Layer spacing and ionisation energy of sheets that contain oxygen

Listed here are 11 sheets that contain oxygen together with their layer spacing and ionisation energy, each obtained from a PBE+D3(BJ) calculation in Quantum ESPRESSO 7.5.

\begin{tabular}{lrrr}
\hline
crystal & form & layer spacing (Å) & ionisation energy (eV) \\
\hline
PbO & 2 layers & 5.914 & 4.697 \\
AgNO2 & 5 layers & 3.510 & 6.447 \\
BiClO & 3 layers & 7.403 & 7.498 \\
Hg2SiO4 & 2 layers & 3.109 & 6.742 \\
H3OF & 2 layers & 3.232 & 8.909 \\
Si2CO2 & 2 layers & 6.240 & 7.121 \\
CaH2O2 & 2 layers & 4.777 & 4.824 \\
Hg6Si2O7 & 2 layers & 3.705 & 5.808 \\
MgH2O2 & 5 layers & 4.595 & 4.455 \\
Hg2GeO4 & 2 layers & 3.207 & 6.750 \\
LiPH2O2 & 2 layers & 6.016 & 6.258 \\
\hline
\end{tabular}

The ionisation energy does not follow the layer spacing in any clear way here. Of all entries, MgH2O2 has the lowest ionisation energy at 4.455 eV, and H3OF the highest at 8.909 eV. With layer spacings of 3.232 Å and 3.207 Å, H3OF and Hg2GeO4 are almost alike in this respect, yet their ionisation energies of 8.909 eV and 6.750 eV are clearly apart.